## Maximum gap near the Fermi level and maximum atomic spin moment of point defects in crystals that contain sulfur

Below are the maximum gap near the Fermi level and maximum atomic spin moment of 12 point defects in crystals that contain sulfur. They were calculated with the unnamed plane-wave code, using PBEsol.

| crystal | crystal structure | defect | max. gap near the Fermi level (eV) | max. spin moment of an atom (μB) |
|---|---|---|---|---|
| FeS2 | Pnnm | Fe vacancy, cell of 47 atoms | 0.6 | 0.36 |
| GaInS2 | – | Cd-doped, sheet, cell of 36 atoms | 1.4 | 0.08 |
| CeSO | P3m1 | S vacancy (site 3 of 3), cell of 35 atoms | 0.4 | 0.41 |
| CuCSN | R3m | 6.25% Cd | 1.3 | 0.15 |
| CrAgS2 | R3m | S vacancy (6-fold site), −2% biaxial strain in the (0001) plane, cell of 27 atoms | 0.3 | 2.62 |
| GeS2 | Fdd2 | Br-doped, cell of 36 atoms | 1.0 | 0.20 |
| Zn4SeS3 | P-43m | In-doped, cell of 32 atoms | 1.3 | 0.15 |
| Na4SeSO8 | F222 | Na vacancy (site 2 of 2), cell of 27 atoms | 4.0 | 0.11 |
| Li2S | antifluorite | Cd-doped, cell of 48 atoms | 2.8 | 0.17 |
| ZnS | R3m | Co-doped, cell of 30 atoms | 0.9 | 2.16 |
| LaGaS2O | Pbcm | As-doped, cell of 40 atoms | 1.3 | 0.25 |
| Fe2TeSO8F2 | C2 | Ni-doped, cell of 28 atoms | 0.6 | 3.67 |

The Na vacancy in Na4SeSO8 had the largest maximum gap near the Fermi level in the table (4.0 eV), and the S vacancy in CrAgS2 had the smallest maximum gap near the Fermi level (0.3 eV). Crystals with a larger maximum gap near the Fermi level mostly had a smaller maximum atomic spin moment. Cd-doped Li2S was an exception when compared with CuCSN with 6.25% Cd. Its maximum gap near the Fermi level was larger, 2.8 eV against 1.3 eV, and yet its maximum atomic spin moment was larger, 0.17 μB against 0.15 μB.